### Table of maximum gap near the Fermi level and substitution energy for scandium-doped crystals

We calculated the maximum gap near the Fermi level and substitution energy of 9 scandium-doped crystals with PBE. The calculations were run in CP2K. The results are in the table.

| crystal | crystal structure | defect | max. gap near the Fermi level (eV) | substitution energy (eV) |
|---|---|---|---|---|
| HfSi2SnO8 | I-4m2 | Sc-doped, cell of 48 atoms | 2.7 | −4.43 |
| Al5GaP3N3 | Cm | Sc-doped, cell of 36 atoms | 0.3 | −1.16 |
| TiMn2SnO6 | R3 | Sc-doped, cell of 40 atoms | 0.8 | −0.36 |
| YPtSb | half-Heusler | Sc-doped, cell of 24 atoms | 0.2 | 0.24 |
| LaLuO3 | P3m1 | Sc-doped, cell of 30 atoms | 4.0 | 0.27 |
| NaYF4 | R-3m | Sc-doped, cell of 24 atoms | 5.9 | 0.95 |
| TiGeO4 | Cmmm | Sc-doped, cell of 24 atoms | 1.5 | 1.04 |
| HfSiC2 | Cm | Sc-doped, −1.5% biaxial strain in the (11-20) plane, cell of 32 atoms | 1.1 | 1.20 |
| Hf2GeSnO8 | Immm | Sc-doped, cell of 36 atoms | 1.8 | 2.67 |

The substitution energy is highest for Sc-doped Hf2GeSnO8, at 2.67 eV. It is lowest for Sc-doped HfSi2SnO8, at −4.43 eV. In this table, the substitution energy and the maximum gap near the Fermi level do not seem to be related.

The defect energies are for neutral defects. Atoms are exchanged with the pure elements.